Crystals that contain cadmium: calculated minimum optical phonon frequency, mean nearest-neighbour distance and formation energy

For each of 9 crystals that contain cadmium, the workflow calculated the minimum optical phonon frequency, mean nearest-neighbour distance and formation energy with PET-MAD-S 1.6, using UPET 0.3.1. The results are collected in the following table.

| crystal | min. optical phonon at Γ (cm⁻¹) | mean nearest-neighbour distance (Å) | formation energy (eV/atom) |
|---|---|---|---|
| CdSn2Pb2Te5 (P4mm) | −41.64 | 3.0673 | −0.21 |
| CaCdSn2 (Amm2) | 14.83 | 3.0377 | −0.29 |
| CdPbTeSe (R3m) | 52.61 | 2.9872 | −0.56 |
| Zn3Cd3Te4Se2 (P3m1) | 19.02 | 2.6229 | −0.63 |
| Zn3CdTe2Se2 (P3m1) | 29.08 | 2.5554 | −0.66 |
| Cd2SeS (P-4m2) | 48.11 | 2.5799 | −0.79 |
| Mg3Cd4Te6Se (R3m) | 15.89 | 2.7750 | −0.82 |
| Mg3CdTe3S (Pmm2) | 36.79 | 2.6483 | −1.08 |
| Mg2ZnCdSe4 (Pm) | 46.05 | 2.5260 | −1.13 |

The highest formation energy in this set belongs to CdSn2Pb2Te5 (−0.21 eV/atom), and the lowest formation energy belongs to Mg2ZnCdSe4 (−1.13 eV/atom). For most pairs of crystals in the table, the one whose formation energy is higher also has the larger mean nearest-neighbour distance.

One exception is Zn3CdTe2Se2 compared with Mg3CdTe3S. Although the formation energy of Zn3CdTe2Se2 is higher, at −0.66 eV/atom against −1.08 eV/atom, its mean nearest-neighbour distance of 2.5554 Å is smaller than the 2.6483 Å of Mg3CdTe3S. The 3 crystals that contain magnesium have a mean formation energy of −1.01 eV/atom, while the remaining crystals average −0.52 eV/atom.

The phonon frequencies are tabulated with imaginary values shown as negative, and a structure with any such value is not stable in the form that was calculated.